# Shear modulus, longitudinal speed of sound and transverse speed of sound for a set of crystals that contain antimony

Using MACE 0.3.16 and MACE-MPA-0, we calculated the shear modulus, longitudinal speed of sound and transverse speed of sound of 20 crystals that contain antimony, and the table that follows lists them for each crystal.

```
crystal              shear modulus (GPa)  longitudinal speed of sound (km/s)  transverse speed of sound (km/s)
Bi2Sb2Te4SeS (Cm)                     10                               2.106                              1.26
Nb2Cd3Sb4 (P-43m)                     16                               3.549                              1.59
ZnCdSn2Sb4 (I-4)                      13                               3.274                              1.53
Al2Ga4SbAs2P3 (Cm)                    36                               5.417                              2.94
Ba2AlSbO6 (Fm-3m)                     81                               6.203                              3.52
Mg6Sb3As (R-3m)                       17                               4.318                              2.26
Al2In2SbAs2P (Pmm2)                   27                               4.664                              2.46
Ga2In2Sb3As (Amm2)                    21                               3.711                              1.99
Hf3Sb2S3 (P-62m)                      36                               3.854                              2.10
Al4Sb2AsP (R3m)                       28                               5.278                              2.76
FeCu3Sb2 (P4mm)                       29                               3.842                              1.86
SnPbBiSbCl2O4 (Cm)                    17                               3.097                              1.59
Ga3InSbP3 (R3m)                       33                               4.913                              2.69
Na2NbSbO6 (R-3)                       35                               5.117                              2.82
Ca2AlSbO6 (Fm-3m)                     98                               7.940                              4.59
Al4GaSb2As3 (I-4m2)                   29                               4.984                              2.64
AlGaInSbAs2 (C2)                      26                               4.287                              2.31
GaIn4Sb4P (Cm)                        20                               3.641                              1.91
InCoNi2Sb (P3m1)                      51                               4.623                              2.43
InNi2AuSb (P3m1)                      39                               3.877                              1.92
```

As a rule, though not without exceptions, the crystals whose transverse speed of sound is higher are also those whose longitudinal speed of sound is higher. Contrary to this tendency, Ga2In2Sb3As has a higher transverse speed of sound than FeCu3Sb2 (1.99 km/s against 1.86 km/s), while its longitudinal speed of sound is lower (3.711 km/s against 3.842 km/s).